**Calculated volume per atom and density of crystals that contain magnesium**

Below are 14 crystals that contain magnesium with their volume per atom and density. The values come from calculations with GAM, run in VASP. The mean atomic mass was not calculated with the other values. It is taken from the formula.

| crystal | structure | volume per atom (Å³) | density (g/cm³) | mean atomic mass (u) |
|---|---|---|---|---|
| BaMg2O3 | Immm | 13.8 | 4.69 | 38.99 |
| MgPbP2 | I-42d | 26.9 | 4.53 | 73.36 |
| Mg3SbN | Pm-3m | 17.0 | 4.07 | 41.74 |
| SrMg2O3 | Immm | 12.7 | 4.00 | 30.70 |
| Mg6Se5S | C2/m | 20.9 | 3.79 | 47.73 |
| Mg3AsN | Pm-3m | 15.6 | 3.46 | 32.37 |
| MgO2 | Pa-3 | 9.8 | 3.19 | 18.77 |
| MgSiN2 | I-42d | 10.7 | 3.12 | 20.10 |
| Ca2Mg4TeS5 | C2/m | 21.6 | 2.99 | 38.77 |
| Mg4Se3S | P-43m | 26.3 | 2.89 | 45.77 |
| Mg3PN | Pm-3m | 14.6 | 2.68 | 23.58 |
| CaMg2S3 | P-3m1 | 19.7 | 2.59 | 30.81 |
| MgHF | P4/nmm | 9.9 | 2.47 | 14.77 |
| MgSiP2 | I-42d | 20.7 | 2.30 | 28.58 |

In general, the higher the mean atomic mass, the larger the volume per atom. This does not hold for BaMg2O3 and MgSiP2. BaMg2O3 has the higher mean atomic mass of the two, 38.99 u against 28.58 u. Its volume per atom of 13.8 Å³ is smaller than the 20.7 Å³ of MgSiP2.